Using the unnamed code, the formation energy, volume per atom and density were calculated at the PBEsol level for 13 crystals of four elements, and the values are summarised in the following table.

\begin{tabular}{lrrrr}
\hline
crystal & structure & formation energy (eV/atom) & volume per atom (Å³) & density (g/cm³) \\
\hline
TiW2MoO8 & Cm & -2.1977 & 10.8 & 8.2 \\
Li2CdSiO4 & Pmn2\_1 & -2.2369 & 11.0 & 4.1 \\
VMoSi2C4 & P3m1 & 0.0777 & 11.0 & 4.7 \\
FeCoNiSi6 & Imm2 & -0.5168 & 12.6 & 5.0 \\
Sr2ZrSnO6 & Fm-3m & -2.8273 & 13.7 & 5.8 \\
BaZr2PbO6 & I-42m & -2.9478 & 14.2 & 7.3 \\
Hf2CoPt3Si4 & Cm & -0.8019 & 15.0 & 12.4 \\
Co3Ni3Sn4S4 & Cm & -0.4461 & 15.3 & 7.4 \\
Be2CdHgS4 & P3m1 & -0.6165 & 19.2 & 5.0 \\
BaPdS2O & Cmcm & -1.1259 & 19.5 & 5.5 \\
Ga4InAuSe8 & F-43m & -0.3978 & 22.9 & 6.3 \\
CaInAgSe3 & Cm & -0.7953 & 29.6 & 4.7 \\
K5BaSrSb3 & I-4m2 & -0.5987 & 41.8 & 3.1 \\
\hline
\end{tabular}

The formation energy gives no useful indication of the density for the crystals listed here. At 12.4 g/cm³, the density of Hf2CoPt3Si4 is the highest in the set. The lowest value, 3.1 g/cm³, belongs to K5BaSrSb3. Of the crystals in the table, 3 contain cobalt. Their mean density is 8.3 g/cm³, whereas the remaining crystals average 5.5 g/cm³.